This table holds calculated mean nearest-neighbour distance and density for 9 crystals that contain oxygen. The method is PET-MAD-S 1.6, and the program is UPET 0.3.1. The mean atomic mass is derived from the formula alone.

| crystal | structure | mean nearest-neighbour distance (Å) | mean atomic mass (u) | density (g/cm³) |
|---|---|---|---|---|
| Bi2SO2 | I4/mmm | 2.4877 | 96.40 | 9.1 |
| BaO | rock salt | 2.7704 | 76.66 | 6.0 |
| ZrTi2Pb3O9 | Pm | 2.0154 | 63.50 | 7.8 |
| InCuO2 | R-3m | 1.9186 | 52.59 | 6.4 |
| Ba3ZrTi2O9 | Cmm2 | 2.1118 | 49.53 | 6.0 |
| ZrHfNb2O8 | Pmm2 | 2.0525 | 48.63 | 7.5 |
| Mg4Bi2O9 | P-3c1 | 2.0579 | 43.94 | 6.4 |
| Li8PbO6 | R-3 | 1.9236 | 23.91 | 4.3 |
| Si3GeO8 | Pmmm | 1.7806 | 23.74 | 4.8 |

The largest mean nearest-neighbour distance belongs to BaO (2.7704 Å), the smallest to Si3GeO8 (1.7806 Å). Crystals with a larger mean nearest-neighbour distance mostly have a higher mean atomic mass as well. Against this tendency, the mean nearest-neighbour distance of Mg4Bi2O9 exceeds that of InCuO2 (2.0579 Å against 1.9186 Å), while its mean atomic mass is lower: 43.94 u against 52.59 u. A further exception is Ba3ZrTi2O9 against ZrTi2Pb3O9: its mean nearest-neighbour distance is larger (2.1118 Å against 2.0154 Å), but its mean atomic mass is lower (49.53 u against 63.50 u).